Computed density of states near the Fermi level and bulk modulus of elemental crystals

For 6 elemental crystals, the table gives the density of states near the Fermi level and bulk modulus calculated with revPBE in GPAW.

| crystal | structure | DOS within 0.2 eV of the Fermi level (states/eV per atom) | bulk modulus (GPa) |
|---|---|---|---|
| Pt | fcc | 1.925 | 232 |
| Ti | fcc | 1.765 | 105 |
| Zr | fcc | 1.554 | 87 |
| W | bcc | 0.456 | 298 |
| Cu | fcc | 0.310 | 127 |
| Au | fcc | 0.296 | 126 |

Of all entries, Pt has the highest density of states near the Fermi level, at 1.925 states/eV per atom, and Au the lowest, at 0.296 states/eV per atom. For this set of crystals, bulk modulus and density of states near the Fermi level vary without any clear connection.